### Calculated estimated Vickers hardness and Poisson's ratio for crystals of space group Pm that contain nitrogen

For 12 crystals of space group Pm that contain nitrogen, the estimated Vickers hardness and Poisson's ratio were calculated with PET-OMAD-S using UPET 0.3.1, and the results are collected in the table.

| crystal | estimated Vickers hardness (GPa) | Poisson's ratio |
|---|---|---|
| Al3Ga2B3N8 | 21 | 0.2519 |
| Ga7BN8 | 17 | 0.2558 |
| Al5GaN6 | 17 | 0.2561 |
| Ga3AlN4 | 16 | 0.2655 |
| Al3InN4 | 14 | 0.2760 |
| Si3Ge2SnN8 | 11 | 0.2863 |
| AlGa4In3N8 | 11 | 0.2954 |
| AlGaIn2N4 | 11 | 0.2953 |
| SiGe4SnN8 | 11 | 0.2796 |
| SiGeSnN4 | 8 | 0.3468 |
| Al2Ga2P3N | 7 | 0.2752 |
| In4As2PN | 4 | 0.3164 |

Crystals with a higher Poisson's ratio mostly had a lower estimated Vickers hardness. Comparing AlGa4In3N8 with Al2Ga2P3N went against the tendency: the Poisson's ratio of AlGa4In3N8 was higher (0.2954 against 0.2752), yet its estimated Vickers hardness was higher (11 GPa against 7 GPa).